The densities of states near the Fermi level shown here were obtained from LDA calculations in SIESTA 5.4.2 for 17 crystals of space group I4/mmm that contain carbon. All crystals had first been relaxed with PBEsol, and these structures were then used for the calculations. The column with the mean atomic mass was added from the formulas and was not an output of the calculations.

| crystal | DOS within 0.2 eV of the Fermi level (states/eV per atom) | mean atomic mass (u) |
|---|---|---|
| Hf3CN2 | 0.235 | 95.92 |
| Zr4CN2 | 0.505 | 57.85 |
| AlGa2C2 | 0.329 | 38.09 |
| Hf5C2N3 | 0.231 | 95.85 |
| Pt4BC | 0.315 | 133.86 |
| Ga2InC2 | 0.427 | 55.66 |
| Nb2W2C3 | 0.509 | 84.22 |
| ZrTa2C3 | 0.297 | 81.53 |
| Ga2BC2 | 0.146 | 34.86 |
| Zr3CN2 | 0.269 | 52.28 |
| Ga2PC2 | 0.357 | 38.89 |
| Nb2Cr2C3 | 0.906 | 46.55 |
| Ti3CN2 | 0.343 | 30.60 |
| Hf4CN2 | 0.466 | 107.71 |
| Nb4CN2 | 0.472 | 58.81 |
| Ti4CN2 | 0.592 | 33.07 |
| Ta2Nb2C3 | 0.393 | 83.39 |

The mean atomic mass and the density of states near the Fermi level did not appear to be related in any clear way. The highest density of states near the Fermi level in the table was found for Nb2Cr2C3, at 0.906 states/eV per atom, while the lowest density of states near the Fermi level was that of Ga2BC2, at 0.146 states/eV per atom.